Mean nearest-neighbour distance, formation energy and Fermi velocity for a set of crystals of three elements

The table lists mean nearest-neighbour distance, formation energy and Fermi velocity for 7 crystals of three elements, calculated with r2SCAN in VASP 6.6.1.

| crystal | mean nearest-neighbour distance (Å) | formation energy (eV/atom) | mean Fermi velocity (×10⁵ m/s) |
|---|---|---|---|
| CoNiMo2 (P3m1) | 2.54 | 0.3004 | 3.484 |
| CuPtW2 (Pmm2) | 2.68 | 0.0583 | 4.405 |
| NbAlC2 (P4/mmm) | 2.19 | -0.1766 | 4.910 |
| V2SiGe (Pmmm) | 2.50 | -0.1875 | 4.465 |
| TiWSi2 (Pmm2) | 2.60 | -0.2556 | 6.431 |
| Ru2SiGe (Heusler) | 2.57 | -0.3982 | 9.131 |
| BaAlPb (P-6m2) | 3.08 | -0.4608 | 5.770 |

A higher Fermi velocity mostly goes with a lower formation energy in this table. Compared with V2SiGe, NbAlC2 has a higher Fermi velocity (4.910 ×10⁵ m/s against 4.465 ×10⁵ m/s) but a higher formation energy (-0.1766 eV/atom against -0.1875 eV/atom), contrary to the tendency. The highest formation energy in the table belongs to CoNiMo2 (0.3004 eV/atom), the lowest to BaAlPb (-0.4608 eV/atom).